### Computed minimum direct gap and volume per atom of crystals of space group Pnma

For 7 crystals of space group Pnma, the minimum direct gap and volume per atom were obtained from r2SCAN calculations carried out in the unnamed code, and the results are compiled below. Unlike the other quantities, the mean atomic mass is fixed by the chemical formula and requires no calculation.

| crystal | mean atomic mass (u) | minimum direct gap (eV) | volume per atom (Å³) |
|---|---|---|---|
| CaF2 | 26.02 | 8.73 | 12.3 |
| PbF2 | 81.73 | 5.01 | 16.0 |
| PbCl2 | 92.70 | 4.45 | 26.7 |
| GaHO2 | 25.68 | 4.38 | 8.2 |
| SrSnO3 | 50.87 | 2.67 | 13.3 |
| WO3 | 57.96 | 1.30 | 13.0 |
| MoO3 | 35.99 | 0.35 | 12.8 |

The largest volume per atom is found for PbCl2 (26.7 Å³), the smallest for GaHO2 (8.2 Å³). A broad positive correlation between volume per atom and mean atomic mass is observed, with a larger volume per atom mostly going together with a higher mean atomic mass. One counterexample is found in SrSnO3, whose volume per atom is larger than that of WO3 (13.3 Å³ against 13.0 Å³) while its mean atomic mass is lower (50.87 u against 57.96 u). A mean volume per atom of 11.8 Å³ is found for the 4 crystals that contain oxygen, and of 18.3 Å³ for the others.